Net spin moment per atom and density of states near the Fermi level across crystals that contain nitrogen

For 18 crystals that contain nitrogen, net spin moment per atom and density of states near the Fermi level were calculated with LDA using VASP 6.6.1. The results are tabulated below. The calculations use structures relaxed with PBE. The mean atomic mass column follows directly from each formula and was not calculated.

```
crystal,structure,net moment per atom (μB),mean atomic mass (u),DOS within 0.2 eV of the Fermi level (states/eV per atom)
NbCrMo2N4,P2/m,0.000,49,0.55
HfTi2VN4,P2/m,0.000,48,0.53
ScV2IN2,P-6m2,0.000,50,0.78
VMoN2,P4/mmm,0.000,44,0.87
ZrTi2TaVN5,Imm2,0.011,49,0.58
VWN2,P4/mmm,0.059,66,0.82
VRuN2,P4/mmm,0.076,45,0.98
Nb4VN5,I4/mmm,0.102,49,0.59
Nb3CrC2N2,P-6m2,0.199,48,0.60
Ni8CN,Fm-3m,0.221,50,1.64
VCrN2,P4/mmm,0.408,33,0.79
Nb3Cr2N5,C2/m,0.473,45,0.57
RbMnCuN2,P-4m2,0.565,46,0.57
HfCrN2,P-3m1,0.566,65,0.42
Sc2Mn2N3Cl3,P-6m2,0.677,35,0.23
HfCrN2,P4/mmm,0.693,65,0.37
Fe2Co2N,P4/mmm,1.452,49,1.08
Cs2Mn3SeN2,P6/mmm,1.672,67,0.60
```

No clear link between the net spin moment per atom and the density of states near the Fermi level appears here. Averaged over the 3 crystals that contain manganese, the net spin moment per atom is 0.971 μB. For the rest it is 0.284 μB. The net spin moment per atom changes direction along the series VCrN2 0.408 μB, VMoN2 0.000 μB, VWN2 0.059 μB.